Calculations with PBE in CP2K 2026.2 gave the band gap and maximum atomic spin moment of 7 crystals of space group R3, which are listed in the table.

```
crystal     band gap (eV)  max. spin moment of an atom (μB)
BaTiFe2O6            0.93                             3.927
GaFe3O6              0.77                             4.051
BaZrFe2O6            1.08                             3.950
KNiP3O9              2.05                             1.755
BaHfFe2O6            1.08                             3.958
SrMnFeBiO6           0.38                             3.976
Mn3FeSi4             0.00                             1.021
```

The table showed no evident trend linking the maximum atomic spin moment to the band gap. The series BaTiFe2O6 3.927 μB, BaZrFe2O6 3.950 μB, BaHfFe2O6 3.958 μB differed in only one element, taken from successive rows of one group, and its maximum atomic spin moment increased step by step.